### Computed values for crystals of space group Pmm2 that contain phosphorus: band gaps

For 8 crystals of space group Pmm2 that contain phosphorus, the band gaps were computed at the PBE level with FLEUR. The values are given in the table. A note on structures. These were relaxed with PBEsol before the calculations here. Unlike the other columns, the mean atomic mass needs no calculation. The formula gives it.

```
crystal   band gap (eV)  mean atomic mass (u)
InBSbP            0.000                    70
AlGaBiP           0.000                    84
GaInSbP           0.000                    84
Mg2CdAsP          0.000                    53
AlGaAsP           1.251                    51
AlGaSbP           0.299                    62
Ca3SbP            0.326                    55
Al4As3P           1.312                    45
```

The values AlGaAsP 1.251 eV, AlGaSbP 0.299 eV, AlGaBiP 0.000 eV form a clean series. Only one element changes, from group member to group member. The band gap goes down at every step. The mean atomic mass and the band gap tend to move in opposite directions in this table. A crystal with a higher mean atomic mass will most often have a smaller band gap. A few may break the pattern. The trend does not hold for every pair. Compare AlGaSbP with Mg2CdAsP. The mean atomic mass of AlGaSbP is 62 u, that of Mg2CdAsP is 53 u. But the band gap of AlGaSbP is larger, at 0.299 eV against 0.000 eV. The mean band gap is 0.854 eV for the 3 crystals that contain arsenic. It is 0.125 eV for the others in the table.